A table of elastic constant C33 and maximum zone-centre phonon frequency without LO shift for crystals of three elements

This table summarizes elastic constant C33 and maximum zone-centre phonon frequency without LO shift of 10 crystals of three elements, as computed at the SevenNet-0+D3(BJ) level with SevenNet.

```
crystal    structure  C33 (GPa)  max. phonon at Γ, no LO shift (cm⁻¹)
CdHg4Te5       I-4m2         45                                 144.3
Bi5SbSe6        P3m1         48                                 168.9
Mg4TeSe3        P3m1         67                                 307.4
In4Se3S         P3m1         53                                 262.7
Sc2I3Br3          R3         16                                 227.6
TiSiO4        I4_1md        581                                 892.7
Ru4SiGe3          R3        241                                 341.6
Li3Cl2F       I4/mmm         49                                 484.9
Sc2Br3Cl3         R3         17                                 284.1
SiPbAs2          R3m         65                                 387.9
```

Among all entries, TiSiO4 has the highest elastic constant C33 at 581 GPa, while Sc2I3Br3 has the lowest at 16 GPa. Crystals with a higher elastic constant C33 tend to have a higher maximum zone-centre phonon frequency without LO shift as well.

An exception is Mg4TeSe3, whose elastic constant C33 of 67 GPa exceeds that of Li3Cl2F (49 GPa), yet whose maximum zone-centre phonon frequency without LO shift (307.4 cm⁻¹) is lower than that of Li3Cl2F (484.9 cm⁻¹). CdHg4Te5 and Sc2I3Br3 also deviate from this trend. Although CdHg4Te5 has the higher elastic constant C33 (45 GPa against 16 GPa for Sc2I3Br3), its maximum zone-centre phonon frequency without LO shift is lower, at 144.3 cm⁻¹ compared with 227.6 cm⁻¹.